# Density, mean nearest-neighbour distance, minimum optical phonon frequency and elastic constant C12 of crystals that contain nitrogen

The table below gives the density, mean nearest-neighbour distance, minimum optical phonon frequency and elastic constant C12 of 7 crystals that contain nitrogen, calculated with SevenNet-0 in SevenNet 0.13.0.

| crystal | density (g/cm³) | mean nearest-neighbour distance (Å) | min. optical phonon at Γ (cm⁻¹) | C12 (GPa) |
|---|---|---|---|---|
| B2PN (P3m1) | 3.171 | 1.691 | 248.02 | 270.37 |
| AlB3As2N2 (P3m1) | 4.433 | 1.827 | 81.49 | 933.26 |
| TiMoN (R3m) | 7.456 | 2.053 | 197.13 | 186.50 |
| ZrMoN2 (P4/nmm) | 7.985 | 2.142 | 51.78 | 245.50 |
| Hf4CN2 (I4/mmm) | 13.062 | 2.250 | 92.20 | 132.08 |
| Zr3CrN4 (Pm-3m) | 6.811 | 2.266 | -131.42 | 160.05 |
| Zr3InN4 (Pm-3m) | 7.444 | 2.314 | 78.87 | 149.41 |

The elastic constant C12 ranges from 132.08 GPa for Hf4CN2 to 933.26 GPa for AlB3As2N2. In most cases, a crystal whose mean nearest-neighbour distance is larger has a lower elastic constant C12. One exception is AlB3As2N2. Its mean nearest-neighbour distance of 1.827 Å is larger than the 1.691 Å of B2PN, but its elastic constant C12, 933.26 GPa, is higher than that of B2PN, 270.37 GPa. Imaginary phonon frequencies are given here as negative values. A structure with one or more of them is not stable in this form.